Computed maximum gap near the Fermi level and distance to the site's neighbours for point defects in crystals that contain nickel

Below are 7 point defects in crystals that contain nickel. For each one the table gives the maximum gap near the Fermi level and distance to the site's neighbours, as calculated with PBEsol in the unnamed code.

| crystal | crystal structure | defect | max. gap near the Fermi level (eV) | mean distance to neighbours (Å) |
|---|---|---|---|---|
| NiCN2 | Cmcm | O-doped, cell of 32 atoms | 0.26 | 1.21 |
| MgTiNi2Sb2 | I-42d | 6.25% Te | 0.35 | 2.82 |
| MnNiCl4 | – | 25% In, sheet | 0.55 | 2.52 |
| TiNiSi | half-Heusler | Pt-doped, cell of 24 atoms | 0.58 | 2.48 |
| NiO | R-3m | V-doped, cell of 52 atoms | 0.71 | 2.03 |
| Mg4NiO5 | C2/m | Ga-doped, cell of 50 atoms | 1.03 | 2.03 |
| BaNiO3 | P6_3mc | Pd-doped, cell of 30 atoms | 1.09 | 2.00 |

No clear pattern connects distance to the site's neighbours with maximum gap near the Fermi level across the table. A mean maximum gap near the Fermi level of 0.94 eV applies to the 3 crystals that contain oxygen, against 0.43 eV for all other entries.